# Exercise: surface energy and mean nearest-neighbour distance across films that contain mercury

Consider 16 films that contain mercury. For each of them, surface energy and mean nearest-neighbour distance were calculated with PET-MAD-S 1.6, using UPET 0.3.1, and the results are collected in the table.

```
crystal            crystal structure    film  surface energy (J/m²)  mean nearest-neighbour distance (Å)
CdHgTeS(11-20)                  P3m1   4.4 Å                  0.158                               2.5368
ZnHgSeS(11-20)                  P3m1   4.0 Å                  0.188                               2.3506
HgZnTe2(11-20)                  P3m1   4.4 Å                  0.190                               2.6227
Cd2HgTe2Se(11-20)               P3m1   9.0 Å                  0.242                               2.7012
HgS(110)                 zinc blende  10.4 Å                  0.245                               2.5156
ZnHgS2(11-20)                   P3m1   7.9 Å                  0.259                               2.3375
ZnHgTeSe(11-20)                  R3m   6.5 Å                  0.304                               2.5129
CdHgS2(100)                   Pna2_1  10.8 Å                  0.307                               2.4820
ZnCdHgS3(11-20)                 P3m1   8.2 Å                  0.326                               2.3856
ZnCdHgSe3(11-20)                P3m1   6.3 Å                  0.332                               2.5154
Cd2HgSeS2(11-20)                P3m1   6.4 Å                  0.384                               2.5135
Mg2Cd2HgS5(11-20)                R3m   8.2 Å                  0.480                               2.4370
LaMgHg2(110)                 Heusler   5.3 Å                  0.776                               3.1438
Y4InAgHg2(11-20)                R-3m   7.8 Å                  1.047                               3.1293
YHg(110)                   CsCl type  13.0 Å                  1.065                               3.1991
Cd5HgO6(010)                    C2/m  15.0 Å                  1.525                               2.3001
```

If the crystals are sorted by mean nearest-neighbour distance, the surface energy column does not follow in any clear way. The mean nearest-neighbour distance ranges from 2.3001 Å for Cd5HgO6(010) up to 3.1991 Å for YHg(110).